Calculated shear modulus, bulk modulus and maximum zone-centre phonon frequency without LO shift for crystals of space group P2_1/c

We calculated the shear modulus, bulk modulus and maximum zone-centre phonon frequency without LO shift of 12 crystals of space group P2_1/c with MACE-MPA-0. The runs were done in MACE. The table below collects the results.

<table>
<tr><th>crystal</th><th>shear modulus (GPa)</th><th>bulk modulus (GPa)</th><th>max. phonon at Γ, no LO shift (cm⁻¹)</th></tr>
<tr><td>TiTaO4</td><td>83.09</td><td>228.9</td><td>663.5</td></tr>
<tr><td>NbGaO4</td><td>83.61</td><td>213.4</td><td>723.9</td></tr>
<tr><td>NbRuO4</td><td>61.32</td><td>206.7</td><td>691.2</td></tr>
<tr><td>TaVO4</td><td>92.86</td><td>201.6</td><td>823.9</td></tr>
<tr><td>HfZn2SnO6</td><td>83.07</td><td>177.1</td><td>703.7</td></tr>
<tr><td>Pt2SiGe</td><td>51.25</td><td>164.8</td><td>353.7</td></tr>
<tr><td>LuScAl2O6</td><td>66.61</td><td>145.8</td><td>798.1</td></tr>
<tr><td>TaRuS4</td><td>60.94</td><td>144.6</td><td>347.7</td></tr>
<tr><td>BaZrAl2O6</td><td>62.00</td><td>114.1</td><td>934.2</td></tr>
<tr><td>Y2ZrCdO6</td><td>48.89</td><td>110.8</td><td>669.9</td></tr>
<tr><td>FeTeS</td><td>57.64</td><td>92.6</td><td>345.6</td></tr>
<tr><td>Sc2ZrPbO6</td><td>36.12</td><td>82.9</td><td>716.0</td></tr>
</table>

We observe a positive trend between the bulk modulus and the shear modulus. Exceptions may occur. Compare Pt2SiGe with BaZrAl2O6. The bulk modulus is higher for Pt2SiGe (164.8 GPa against 114.1 GPa). The shear modulus is lower for Pt2SiGe (51.25 GPa against 62.00 GPa). We separate the 3 crystals that contain zirconium from the rest. Their mean bulk modulus is 102.6 GPa, against 175.1 GPa for the others. At 228.9 GPa, TiTaO4 shows the highest bulk modulus of the set. Sc2ZrPbO6 shows the lowest, with 82.9 GPa.